# Formation energy and minimum direct gap across crystals of space group Cm

Here are 10 crystals of space group Cm. Their formation energy and minimum direct gap were calculated with PBE in GPAW. Mean atomic mass comes straight from the formula, not from the calculations.

| crystal | mean atomic mass (u) | formation energy (eV/atom) | minimum direct gap (eV) |
|---|---|---|---|
| Y4S5O | 53 | -2.310 | 2.273 |
| Al2WSnO8 | 40 | -2.259 | 2.068 |
| Mg2SiSnO6 | 29 | -2.203 | 2.451 |
| MgZn5S6 | 45 | -0.918 | 2.191 |
| Mg2Zn3Te4S | 79 | -0.695 | 1.504 |
| Cd4Se3S | 90 | -0.632 | 0.606 |
| Cd3Pb2TeSe4 | 120 | -0.474 | 1.140 |
| CuAg2TeS3Cl | 67 | -0.200 | 0.990 |
| Si4Ge5Sn | 59 | 0.054 | 0.525 |
| SiGe2Sn3C6 | 50 | 0.553 | 1.532 |

The formation energy and the minimum direct gap tend to move in opposite directions: higher formation energy, smaller minimum direct gap. SiGe2Sn3C6 breaks the pattern relative to Cd4Se3S, with a higher formation energy (0.553 eV/atom vs -0.632 eV/atom) but a larger minimum direct gap (1.532 eV vs 0.606 eV). SiGe2Sn3C6 tops the table in formation energy with 0.553 eV/atom, while Y4S5O sits at the bottom with -2.310 eV/atom. For the 3 entries that contain oxygen, the formation energy averages -2.257 eV/atom. The remaining ones average -0.330 eV/atom.